For 11 crystals of space group P-6m2, the table gives the density and volume per atom, as calculated with PBE in VASP.

```
crystal       density (g/cm³)  volume per atom (Å³)
SnSiO4                  2.558                  22.8
Na2LiNbO4               3.355                  13.0
MgZrCu2O4               5.077                  12.5
Ba2Sn2Te3Se3            5.595                  33.6
TaNb4P5                 7.349                  16.0
Nb4C3N                  7.664                  11.4
InAg9Bi2                9.848                  21.1
Sr2Cd5Pt5              10.900                  21.7
HfTaC2                 11.428                  13.9
ZrHf5N6                12.567                  11.8
CoRu2W                 13.357                  13.8
```

No clear link between density and volume per atom is visible here. To obtain the density in g/cm³, divide the mean atomic mass (in u) by the volume per atom (in Å³) and multiply by 1.6605. The volume per atom is largest for Ba2Sn2Te3Se3 (33.6 Å³) and smallest for Nb4C3N (11.4 Å³).